Summary of minimum direct gaps for crystals that contain germanium

The following table gives the minimum direct gaps of 13 crystals that contain germanium, as calculated in VASP 6.6.1 with MGGAC. The structures used here come from an earlier relaxation with HSE06. The mean atomic mass in the table is not a result of the calculations. It follows directly from the formula.

| crystal | mean atomic mass (u) | minimum direct gap (eV) |
|---|---|---|
| ZnGeO3 (R-3) | 37.20 | 3.735 |
| ZnGeS3 (R-3) | 46.84 | 2.160 |
| Cd4SiGeO8 (P2/m) | 48.45 | 1.711 |
| SiGe (zinc blende) | 50.36 | 3.211 |
| MgGe2SeS2 (I4/mmm) | 52.11 | 0.866 |
| CdGeP2 (I-42d) | 61.75 | 1.988 |
| MgAg2GeSe2S2 (Fmm2) | 66.84 | 1.407 |
| ZnAg2GeSe2S2 (Fmm2) | 71.98 | 1.042 |
| ZnGeSe3 (R-3) | 74.98 | 1.102 |
| CdAg2GeSe2S2 (Fmm2) | 77.86 | 1.111 |
| Ge2Bi2S5 (Cm) | 80.39 | 1.121 |
| Ge2Bi2Se5 (Cm) | 106.45 | 0.887 |
| Ge2Bi2Te5 (Cm) | 133.47 | 0.688 |

The minimum direct gap and the mean atomic mass mostly move in opposite directions. A crystal with a larger minimum direct gap usually has a lower mean atomic mass. One exception: Ge2Bi2S5 has a larger minimum direct gap than MgGe2SeS2 (1.121 eV against 0.866 eV), while the mean atomic mass of Ge2Bi2S5 is higher (80.39 u against 52.11 u). The largest minimum direct gap in the table belongs to ZnGeO3 (3.735 eV), and the smallest belongs to Ge2Bi2Te5 (0.688 eV).